The table lists the outward shift of the neighbours and maximum shift of a host atom of 13 point defects in crystals that contain nitrogen, calculated with MACE-MPA-0 in MACE.

| crystal | crystal structure | defect | mean outward shift of neighbours (Å) | max. shift of a host atom (Å) |
|---|---|---|---|---|
| ScAlN2 | R3m | Al vacancy, cell of 27 atoms | 0.501 | 0.6 |
| HfSi2Ge2SnN8 | P1 | Si vacancy (site 2 of 2), cell of 27 atoms | 0.371 | 0.6 |
| Li2ZrN2 | P-3m1 | Zr vacancy, cell of 44 atoms | 0.157 | 0.5 |
| Sc3InN4 | I4/mmm | Sc vacancy (site 1 of 2), cell of 31 atoms | 0.128 | 0.2 |
| YSc4GaN6 | P2/m | N vacancy (site 2 of 4), cell of 23 atoms | 0.095 | 0.2 |
| Zr4C3N | R-3m | C vacancy (site 2 of 2), cell of 31 atoms | 0.074 | 0.1 |
| Zr2Ti2CN3 | R3m | N vacancy (next to 3 Ti and 3 Zr), cell of 31 atoms | 0.054 | 0.1 |
| AlIn2N3 | P3m1 | In vacancy (site 3 of 4), cell of 35 atoms | 0.054 | 0.1 |
| HfTiN | Pmn2_1 | Hf-on-Ti antisite, cell of 24 atoms | 0.054 | 0.1 |
| Nb2N | P-31m | N vacancy (site 2 of 2), cell of 26 atoms | 0.006 | 0.0 |
| V2N | P-31m | N vacancy (site 2 of 2), cell of 26 atoms | -0.022 | 0.0 |
| TaNbN2 | P-6 | Ta-on-Nb antisite (site 3 of 3), cell of 36 atoms | -0.022 | 0.0 |
| Si3N4 | I-43d | N vacancy, cell of 27 atoms | -0.052 | 0.1 |

- As a tendency, the maximum shift of a host atom increases with the outward shift of the neighbours.
- Compared with the N vacancy in Si3N4, the N vacancy in Nb2N goes against the tendency. Its outward shift of the neighbours is larger (0.006 Å against -0.052 Å), but its maximum shift of a host atom is smaller (0.0 Å against 0.1 Å).
- The mean outward shift of the neighbours is 0.241 Å for the 3 crystals that contain scandium and 0.067 Å for the others.
- The values of outward shift of the neighbours span from 0.501 Å for the Al vacancy in ScAlN2 down to -0.052 Å for the N vacancy in Si3N4.